# Table of longitudinal speed of sound and density for crystals of space group P-3m1 that contain nitrogen

We calculated the longitudinal speed of sound and density of 14 crystals of space group P-3m1 that contain nitrogen with SevenNet-0, using SevenNet. The table collects the results.

| crystal | longitudinal speed of sound (km/s) | density (g/cm³) |
|---|---|---|
| Hf2TeN2 | 4.5 | 10.396 |
| Hf2SeN2 | 4.8 | 10.212 |
| Hf2MoN3 | 5.1 | 12.218 |
| Hf3Mo3C2N4 | 5.8 | 10.970 |
| ZrHfW2N4 | 6.2 | 13.307 |
| ZrHfN2 | 6.2 | 10.308 |
| Zr2MoN3 | 6.4 | 7.688 |
| ZrWN2 | 6.6 | 11.487 |
| Hf2TiCN2 | 6.6 | 10.880 |
| Ti4Ru2CN | 7.0 | 6.774 |
| HfTi2N3 | 7.1 | 8.476 |
| Ti2MoN3 | 7.9 | 6.613 |
| Ti2NbN3 | 8.0 | 6.300 |
| Ti5NbN6 | 8.7 | 5.842 |

Crystals with a higher density mostly have a lower longitudinal speed of sound. ZrWN2 and Hf2SeN2 go against this. ZrWN2 has the higher density, 11.487 g/cm³ to 10.212 g/cm³, while its longitudinal speed of sound of 6.6 km/s is higher than the 4.8 km/s of Hf2SeN2. Hf2TeN2 and ZrHfN2 have nearly the same density, 10.396 g/cm³ and 10.308 g/cm³, but clearly different longitudinal speeds of sound: 4.5 km/s against 6.2 km/s. Ti2MoN3 6.613 g/cm³, Zr2MoN3 7.688 g/cm³, Hf2MoN3 12.218 g/cm³. Going down the group, the density rises at each step. Averaged over the 8 crystals that contain hafnium, the density is 10.846 g/cm³. Over the remaining ones it is 7.451 g/cm³.